## Results for crystals of three elements: band gaps

The following 9 crystals of three elements are shown with band gaps. The calculations used HSE06@PBE and were run in GPAW. Before these calculations, all crystal structures had been relaxed with r2SCAN. The mean atomic mass is fixed by the formula. It is not an output of the calculations.

```
crystal           mean atomic mass (u)  band gap (eV)
LiHS (Pmc2_1)                       13          4.619
Rb2CaH4 (I4/mmm)                    31          4.461
B2AsP (Pm)                          32          1.779
Ga2InN3 (C222_1)                    49          1.871
SnTe2O6 (Pa-3)                      52          5.258
NaLi3I4 (Pm-3m)                     69          4.929
K3LaBr6 (Fm-3m)                     74          4.854
K3MoI6 (Fm-3m)                      97          2.783
CsPbBr3 (Pnma)                     116          3.669
```

The mean atomic mass and the band gap show no clear relation here.